### Calculated volume per atom and net spin moment per atom for crystals that contain iron

Calculations with vdW-DF-cx in SIESTA 5.4.2 give the volume per atom and net spin moment per atom of 12 crystals that contain iron. The table collects the results.

```
crystal      structure  volume per atom (Å³)  net moment per atom (μB)
CrFeO3             R3c                  9.55                     0.000
ScFeBi2O6         C2/m                 12.54                     0.247
Sr2TaFeO6       P4/mmm                 12.38                     0.361
Fe3Pd       Cu3Au type                 12.40                     2.083
FeNi3       Cu3Au type                 10.71                     1.178
Sr3CdFe2O6        C2/m                 13.90                     0.509
FeCoPdRh          Pmmm                 12.81                     1.373
FeRh         CsCl type                 13.22                     2.104
FeCoNiPd          Pmmm                 11.91                     1.382
FeMo2        CdI2 type                 14.20                     0.827
FeI2         CdI2 type                 30.44                     1.333
FePd3       Cu3Au type                 14.08                     1.066
```

- No clear connection between the volume per atom and the net spin moment per atom can be seen here.
- The crystals Sr2TaFeO6 and Fe3Pd have almost equal volume per atom (12.38 Å³ and 12.40 Å³). Yet their net spin moment per atom is clearly different (0.361 μB and 2.083 μB).
- The net spin moment per atom spans a range from 0.000 μB for CrFeO3 to 2.104 μB for FeRh.
- The mean net spin moment per atom is 0.279 μB among the 4 crystals that contain oxygen. It is 1.418 μB among all other entries.